# Worked example: defect formation energy and maximum shift of a host atom of point defects in crystals that contain sulfur

We look at 12 point defects in crystals that contain sulfur. The table gives their defect formation energy and maximum shift of a host atom. The values were calculated in GPAW with PBE+D3(BJ).

| crystal | crystal structure | defect | defect formation energy (eV) | max. shift of a host atom (Å) |
|---|---|---|---|---|
| Mo4Te2Se3S3 | Pm | Se vacancy (site 1 of 3), cell of 23 atoms | 2.99 | 0.090 |
| WMoTeS3 | P3m1 | W vacancy, cell of 23 atoms | 3.39 | 0.303 |
| Hf2TeSe2S | P3m1 | Se vacancy (site 1 of 2), cell of 23 atoms | 3.90 | 0.039 |
| TaWS4 | P-6m2 | Ta-on-W antisite, cell of 24 atoms | −0.71 | 0.029 |
| ZrSnSe2S2 | Pm | O interstitial, cell of 25 atoms | −2.00 | 1.323 |
| Ga4Se3S | R3m | Ga vacancy (site 3 of 4), cell of 31 atoms | 2.80 | 1.186 |
| NbWSe3S | P3m1 | W interstitial, cell of 25 atoms | 1.75 | 0.163 |
| W2SeS3 | P3m1 | S vacancy (site 1 of 3), cell of 23 atoms | 3.58 | 0.049 |
| VMoSe3S | P3m1 | V-on-Mo antisite, cell of 24 atoms | 0.20 | 0.051 |
| ZrTiS4 | P-3m1 | Ti vacancy, cell of 23 atoms | 7.57 | 0.099 |
| GaInSeS | P-6m2 | Ga vacancy, cell of 31 atoms | 3.01 | 0.586 |
| PtS2 | CdI2 type | Pt interstitial, cell of 28 atoms | 4.05 | 0.367 |

Of all the crystals, the Ti vacancy in ZrTiS4 has the highest defect formation energy. It is 7.57 eV. At the other end stands the O interstitial in ZrSnSe2S2, with −2.00 eV. In this table, knowing the defect formation energy does not tell us much about the maximum shift of a host atom.